For 9 crystals of four elements, the table gives the bulk modulus, Young's modulus, minimum optical phonon frequency and density as calculated with PET-MAD-S 1.6. The calculations were run in UPET.

| crystal | structure | bulk modulus (GPa) | Young's modulus (GPa) | min. optical phonon at Γ (cm⁻¹) | density (g/cm³) |
|---|---|---|---|---|---|
| CdHg4Se4S | Imm2 | 48 | 36 | 19 | 7.265 |
| KSn2AsBr2 | P-6m2 | 31 | 39 | 45 | 4.563 |
| GaIn2Sb2As | Cm | 48 | 65 | 50 | 5.589 |
| Y2GaBAs4 | Pm | 73 | 103 | 57 | 5.166 |
| Y3Sc2GaN6 | Cm | 160 | 251 | 72 | 5.522 |
| Zr2HfNb2N5 | R3m | 224 | 294 | 85 | 8.869 |
| Si3Ge3PbC | Cm | 86 | 129 | 85 | 5.442 |
| NbRe3Te4S4 | R3m | 63 | 68 | 89 | 8.061 |
| Al2GaSbN2 | Cm | 125 | 174 | 110 | 5.159 |

The density ranges from 4.563 g/cm³ for KSn2AsBr2 to 8.869 g/cm³ for Zr2HfNb2N5. I don't see a clear connection between the density and the bulk modulus in these results. The density is almost the same for GaIn2Sb2As and Y3Sc2GaN6, 5.589 g/cm³ and 5.522 g/cm³, while the bulk modulus differs clearly, 48 GPa against 160 GPa.